# Table of change in volume per atom and distance to the site's neighbours for point defects in crystals that contain molybdenum

MACE calculations with MACE-MPA-0 gave the change in volume per atom and distance to the site's neighbours of the 10 point defects in crystals that contain molybdenum tabulated below.

| crystal | crystal structure | defect | change in volume (%) | mean distance to neighbours (Å) |
|---|---|---|---|---|
| W2Mo3N5 | P-6m2 | 25% Hf | 2.24 | 2.28 |
| ReMoTe2S2 | Imm2 | 25% Bi | 1.68 | 2.94 |
| Mo | bcc | Ce-doped, cell of 32 atoms | 1.56 | 2.80 |
| WMoN2 | Pmm2 | Nb-doped, cell of 32 atoms | 0.71 | 2.21 |
| Ta3WMo2 | Amm2 | 25% Ag | 0.51 | 2.99 |
| NbMo2 | CdI2 type | 11.1% Sn, +2.4% biaxial strain in the (0001) plane | 0.49 | 2.84 |
| Nb3Al2Mo3C4 | P-3m1 | 11.1% Ti | 0.12 | 2.16 |
| MoGe2 | I4/mmm | Ga-doped, cell of 27 atoms | -0.26 | 2.77 |
| Mo3Sb7 | Im-3m | Ge-doped, cell of 40 atoms | -0.58 | 2.87 |
| HfMoC2 | P-3m1 | Nb-doped, cell of 36 atoms | -0.62 | 2.31 |

Of these crystals, Ta3WMo2 with 25% Ag has the largest distance to the site's neighbours, at 2.99 Å, and Nb3Al2Mo3C4 with 11.1% Ti the smallest distance to the site's neighbours, at 2.16 Å. The change in volume per atom shows no clear dependence on the distance to the site's neighbours in these data. For Ce-doped Mo the distance to the site's neighbours is 2.80 Å and the change in volume per atom is 1.56 %. For Ga-doped MoGe2 they are 2.77 Å and -0.26 %, so only the change in volume per atom differs clearly.